**Minimum optical phonon frequency and formation energy across crystals that contain indium**

For each of 8 crystals that contain indium, we calculated the minimum optical phonon frequency and formation energy with MACE-MPA-0, using MACE 0.3.16.

| crystal | structure | min. optical phonon at Γ (cm⁻¹) | formation energy (eV/atom) |
|---|---|---|---|
| Sc2Ga3InN6 | Cm | -111.2 | -0.6126 |
| GaInSe3 | P6_3/mmc | -90.3 | -0.4075 |
| GaInS2 | I222 | -70.9 | -0.4511 |
| Al3In3Sb4N2 | P3m1 | -54.9 | 0.0923 |
| In4Ag | Ccce | 26.7 | -0.0009 |
| In2Ni2CuAg | Amm2 | 36.9 | 0.0067 |
| Hf2In2O7 | C2/m | 45.5 | -2.6763 |
| Zn3In2Ni3 | Pmm2 | 70.3 | -0.0476 |

We see no consistent pattern linking minimum optical phonon frequency to formation energy among these crystals. The minimum optical phonon frequency ranges from -111.2 cm⁻¹ for Sc2Ga3InN6 to 70.3 cm⁻¹ for Zn3In2Ni3.

A negative value in this table stands for an imaginary phonon frequency. An imaginary frequency means that the structure is not stable in this form.